Calculated Debye temperature and volume per atom of crystals that contain carbon

In this example we look at 9 crystals that contain carbon. For each of them the table gives the Debye temperature and volume per atom, all calculated with PET-MAD-S 1.6 using UPET.

```
crystal	structure	elastic Debye temperature (K)	volume per atom (Å³)
La3YC	Pm-3m	192.9	30.320
SiGe6Sn4C	Cm	298.8	23.966
Ta3MoC4	Pm-3m	494.6	10.906
Si6SnC	R3m	512.7	18.717
Ta2WCN2	P-6m2	519.7	10.824
TiNb2AlC2	P6_3/mmc	663.4	13.034
V6CN5	P2/m	724.2	8.682
TiNbCN	I-4m2	733.9	10.548
ZrTi2MoC4	P2/m	750.8	10.876
```

If we sort the table by Debye temperature, ZrTi2MoC4 comes out on top with 750.8 K, and La3YC sits at the bottom with 192.9 K. In most cases, the crystal with the larger volume per atom of a pair is also the one whose Debye temperature is lower, so one property tends to fall as the other rises.

Not every pair follows the trend, however. ZrTi2MoC4 has a larger volume per atom than V6CN5, with 10.876 Å³ compared with 8.682 Å³, but its Debye temperature of 750.8 K is higher than the 724.2 K of V6CN5. Looking only at the volume per atom, we could hardly tell Ta3MoC4 (10.906 Å³) from ZrTi2MoC4 (10.876 Å³). Their Debye temperature, on the other hand, is clearly different, with 494.6 K and 750.8 K. The mean Debye temperature is 716.0 K for the 3 crystals that contain titanium and 457.2 K for the crystals that remain.